### Work function and density of states near the Fermi level across a set of films with (10-10) faces

Below are the work function and density of states near the Fermi level of 12 films with (10-10) faces. All values were calculated with rev-vdW-DF2 using CP2K 2026.2. For the geometry, we relied on structures relaxed earlier with PBEsol.

| crystal | crystal structure | film | work function (eV) | DOS within 0.2 eV of the Fermi level (states/eV per atom) |
|---|---|---|---|---|
| Ti2CN(10-10) | R-3m | 3.5 Å | 3.526 | 0.4 |
| LiAuSn2(10-10) | P-3m1 | 3.8 Å | 4.318 | 0.4 |
| Tc(10-10) | hcp | 9.4 Å | 4.747 | 1.0 |
| Ta3NbC2(10-10) | – | 11 Å, Nb at the surface | 3.426 | 0.6 |
| Ta2NbC3(10-10) | P-3m1 | 8.2 Å | 4.595 | 0.4 |
| Si2C(10-10) | P-3m1 | 5.5 Å | 4.865 | 0.3 |
| Ta2C(10-10) | CdI2 type | 10.7 Å | 3.909 | 0.7 |
| VP(10-10) | NiAs type | 13.4 Å | 5.026 | 0.8 |
| Zr2HfN3(10-10) | P-3m1 | 11.1 Å | 4.111 | 0.4 |
| Os(10-10) | hcp | 14.2 Å | 4.851 | 1.0 |
| ZnAu(10-10) | NiAs type | 10.2 Å | 4.471 | 0.2 |
| GeSn(10-10) | P-3m1 | 7.4 Å, H-capped | 4.031 | 0.1 |

None of the other crystals reaches the work function of VP(10-10), which is 5.026 eV, and none goes below that of Ta3NbC2(10-10), which is 3.426 eV. Across these crystals, the density of states near the Fermi level does not follow the work function in any obvious direction. Compare Si2C(10-10) and Os(10-10). Their work function values, 4.865 eV and 4.851 eV, are nearly equal, whereas their density of states near the Fermi level values, 0.3 states/eV per atom and 1.0 states/eV per atom, are clearly apart.